Films that contain thallium: surface energy, mean nearest-neighbour distance, work function and band gap

The table lists the surface energy, mean nearest-neighbour distance, work function and band gap of 7 films that contain thallium. All values were calculated with PBEsol in Quantum ESPRESSO.

| crystal | crystal structure | film | surface energy (J/m²) | mean nearest-neighbour distance (Å) | work function (eV) | band gap (eV) |
|---|---|---|---|---|---|---|
| TlFeNiS2(100) | I-4m2 | 3.7 Å | 0.61 | 2.31 | 4.662 | 0.0 |
| TlNi2Se2(101) | I4/mmm | 3.7 Å | 0.50 | 2.43 | 4.517 | 0.0 |
| TlCu2Se2(101) | I4/mmm | 11.0 Å | 0.40 | 2.54 | 5.210 | 0.0 |
| TlMo3Te3(0001) | P6_3/m | 11.4 Å | 0.90 | 2.79 | 4.588 | 0.0 |
| Li2MgTl(110) | Heusler | 7.1 Å | 0.69 | 2.83 | 3.680 | 0.0 |
| YMgTl(10-10) | P-62m | 6.5 Å | 1.28 | 2.94 | 3.275 | 0.0 |
| BaTl2(11-20) | P6_3/mmc | 10.5 Å | 0.65 | 3.27 | 3.566 | 0.0 |

The largest mean nearest-neighbour distance belongs to BaTl2(11-20). The smallest mean nearest-neighbour distance belongs to TlFeNiS2(100). Crystals with a larger work function mostly have a smaller mean nearest-neighbour distance. Compare TlCu2Se2(101) with TlFeNiS2(100). The work function is larger for TlCu2Se2(101) (5.210 eV against 4.662 eV). The mean nearest-neighbour distance is larger for TlCu2Se2(101) (2.54 Å against 2.31 Å). This runs against the tendency. TlFeNiS2(100) has a work function of 4.662 eV, close to the 4.588 eV of TlMo3Te3(0001). Its mean nearest-neighbour distance of 2.31 Å is clearly apart from the 2.79 Å of TlMo3Te3(0001).